Point defects in crystals that contain tantalum, computed density of states near the Fermi level and distance to the site's neighbours

The table holds calculated density of states near the Fermi level and distance to the site's neighbours of 8 point defects in crystals that contain tantalum. Method: PBE. Program: GPAW 26.7.0.

```
crystal    crystal structure                             defect  DOS within 0.4 eV of the Fermi level (states/eV per atom)  mean distance to neighbours (Å)
TaNb3                  Fm-3m         Zr-doped, cell of 32 atoms                                                       1.41                            2.916
Ta                       bcc                           12.5% Mn                                                       1.19                            2.826
TaSe2                      –                     14.3% Y, sheet                                                       0.51                            2.830
Ta5VC6                 P-3m1                              20% W                                                       0.40                            2.197
HfTaSe4                    –                    12.5% Cl, sheet                                                       0.39                            2.695
TaC                rock salt          V-doped, cell of 32 atoms                                                       0.34                            2.205
TiTaSi2C4               P3m1                            12.5% P                                                       0.30                            1.859
TaPC2                      –  Sb-doped, sheet, cell of 32 atoms                                                       0.28                            2.179
```

The distance to the site's neighbours is largest for Zr-doped TaNb3 (2.916 Å) and smallest for TiTaSi2C4 with 12.5% P (1.859 Å). A higher density of states near the Fermi level mostly goes with a larger distance to the site's neighbours. Ta with 12.5% Mn does not follow this. Its density of states near the Fermi level is higher than that of TaSe2 with 14.3% Y, 1.19 states/eV per atom against 0.51 states/eV per atom. Yet its distance to the site's neighbours is smaller: 2.826 Å against 2.830 Å. 4 crystals contain carbon. Their mean distance to the site's neighbours is 2.110 Å. For the others it is 2.817 Å.